Films that contain arsenic compared by mean nearest-neighbour distance and surface energy

For 10 films that contain arsenic, mean nearest-neighbour distance and surface energy were calculated with SevenNet-0, using SevenNet. The results are collected below.

| crystal | crystal structure | film | mean nearest-neighbour distance (Å) | surface energy (J/m²) |
|---|---|---|---|---|
| TaNbAsP(100) | Imm2 | 10.0 Å | 2.5321 | 1.8 |
| NbAs(110) | I4_1md | 6.1 Å | 2.5664 | 1.4 |
| LaAs(110) | rock salt | 10.9 Å | 3.0168 | 1.0 |
| Al2Ga2InAs2P3(010) | Cm | 8.0 Å | 2.3876 | 0.6 |
| AlGa5As6(010) | Cm | 6.1 Å | 2.4472 | 0.5 |
| GaAs(10-10) | wurtzite | 14.0 Å | 2.4614 | 0.5 |
| AlGa2In2As5(11-20) | R3m | 6.2 Å | 2.4933 | 0.5 |
| BiAsO4(001) | I4_1/a | 8.9 Å | 1.8460 | 0.4 |
| AlGaSbAs(11-20) | R3m | 10.5 Å | 2.5072 | 0.4 |
| CuAsS(010) | Pnma | 7.5 Å | 2.2574 | 0.3 |

At 1.8 J/m², the surface energy of TaNbAsP(100) is the highest in the table. At 0.3 J/m², that of CuAsS(010) is the lowest. In general, the surface energy increases with the mean nearest-neighbour distance, though not in every case. The trend does not always hold. AlGaSbAs(11-20) has a larger mean nearest-neighbour distance than Al2Ga2InAs2P3(010) (2.5072 Å against 2.3876 Å), yet its surface energy is lower: 0.4 J/m² compared with 0.6 J/m². TaNbAsP(100) and AlGaSbAs(11-20) have nearly the same mean nearest-neighbour distance (2.5321 Å and 2.5072 Å) but clearly different surface energies (1.8 J/m² and 0.4 J/m²). The mean surface energy is 0.5 J/m² among the 5 crystals that contain gallium and 1.0 J/m² among the others.